# Calculated maximum atomic spin moments of crystals of three elements

We calculated the maximum atomic spin moments of 12 crystals of three elements with LDA, using FLEUR, and collect the results here. All calculations start from structures relaxed with PBEsol. Only the mean atomic mass is not a calculated result. It is obtained from the chemical formula.

| crystal | max. spin moment of an atom (μB) | mean atomic mass (u) |
|---|---|---|
| Cr2Pd5Pt (I4/mmm) | 2.48 | 104 |
| CoRhMo6 (Pm-3) | 0.71 | 92 |
| Fe6AuPt (P4/mmm) | 2.55 | 91 |
| HfTiSi (half-Heusler) | 0.72 | 85 |
| NbAlCo2 (P4/mmm) | 0.00 | 59 |
| NiAgO2 (P6_3/mmc) | 0.30 | 50 |
| AlFe3Si (Pm-3m) | 1.38 | 45 |
| ScFeS3 (cubic perovskite) | 1.93 | 39 |
| Cr4C3N (Pm-3m) | 0.87 | 32 |
| Mg4VN4 (P-43m) | 0.84 | 23 |
| Li8VO6 (R-3) | 0.85 | 13 |
| Li4TiH4 (I4/m) | 1.26 | 9 |

The maximum atomic spin moment is largest for Fe6AuPt, with 2.55 μB, and smallest for NbAlCo2, with 0.00 μB. We see no clear trend linking the maximum atomic spin moment to the mean atomic mass in this set. Crystals that contain iron, 3 in this table, average 1.95 μB in maximum atomic spin moment, while the others average 0.89 μB.